With HSE06@PBE in GPAW 26.7.0, the ionisation energy and minimum direct gap were calculated for 8 sheets that contain indium. The results are listed in the table. A separate method, r2SCAN+D3(BJ), was used earlier to relax the structures.

| crystal | form | ionisation energy (eV) | minimum direct gap (eV) |
|---|---|---|---|
| InBr3 | 2 layers | 8.1 | 4.0 |
| GaIn2Se3 | single layer | 6.3 | 2.5 |
| Ga3In3Se4S2 | single layer | 6.3 | 2.6 |
| Ga3InSe4 | 2 layers | 6.0 | 2.1 |
| Ga2In4TeSe5 | single layer | 5.9 | 1.8 |
| InSe | 4 layers | 5.8 | 2.0 |
| InTe | 2 layers | 5.4 | 1.6 |
| Ga5InTe6 | 2 layers | 5.3 | 1.9 |

On the whole, the ionisation energy is higher in crystals whose minimum direct gap is larger. The trend is not without exceptions. InSe is an exception. Its minimum direct gap is larger than that of Ga2In4TeSe5 (2.0 eV against 1.8 eV). Yet its ionisation energy, 5.8 eV, is lower than that of Ga2In4TeSe5, 5.9 eV. The crystals that contain tellurium number 3. A mean ionisation energy of 5.5 eV is found for them, against 6.5 eV for the rest.